The table below lists the band gap and electron affinity of 14 films that contain lead. I calculated all values with LDA in GPAW 26.7.0. The structures used here had already been relaxed with PBE.

| crystal | crystal structure | film | band gap (eV) | electron affinity (eV) |
|---|---|---|---|---|
| PbF2(111) | fluorite | 13.8 Å | 3.95 | 2.714 |
| CdPbTeSe(11-20) | R3m | 6.5 Å | 1.55 | 3.553 |
| Pb2TeSe(11-20) | R-3m | 4.5 Å | 1.31 | 3.626 |
| SnPb2SeS2(11-20) | P3m1 | 8.5 Å | 0.96 | 3.753 |
| PbSnS2(11-20) | R-3m | 8.4 Å | 1.03 | 3.776 |
| Pb5Se3S2(110) | C2/m | 8.2 Å | 0.98 | 3.787 |
| MgPbTeSe(11-20) | R3m | 8.5 Å | 1.50 | 3.821 |
| SnPbSeS(11-20) | R3m | 8.5 Å | 0.97 | 3.828 |
| PbS(001) | rock salt | 9.0 Å | 0.86 | 3.939 |
| Pb2SeS(110) | P4mm | 18.4 Å | 0.87 | 3.955 |
| SnPbSe2(100) | P4/nmm | 6.5 Å | 0.48 | 4.331 |
| Pb2O3(010) | P2_1/c | 11.5 Å | 0.78 | 4.481 |
| SiGe2Pb(100) | Pmn2_1 | 8.4 Å | 0.20 | 4.570 |
| Si5PbC6(10-10) | P31m | 9.6 Å | 1.49 | 4.611 |

Among these crystals, the electron affinity of Si5PbC6(10-10) is largest, at 4.611 eV, while that of PbF2(111) is smallest, at 2.714 eV. In most cases, the crystal with the larger electron affinity has the smaller band gap. Not every pair follows this. For Si5PbC6(10-10) the electron affinity is 4.611 eV and for SnPb2SeS2(11-20) it is 3.753 eV, so Si5PbC6(10-10) has the larger electron affinity, yet the band gap of Si5PbC6(10-10), 1.49 eV, is larger than that of SnPb2SeS2(11-20), 0.96 eV.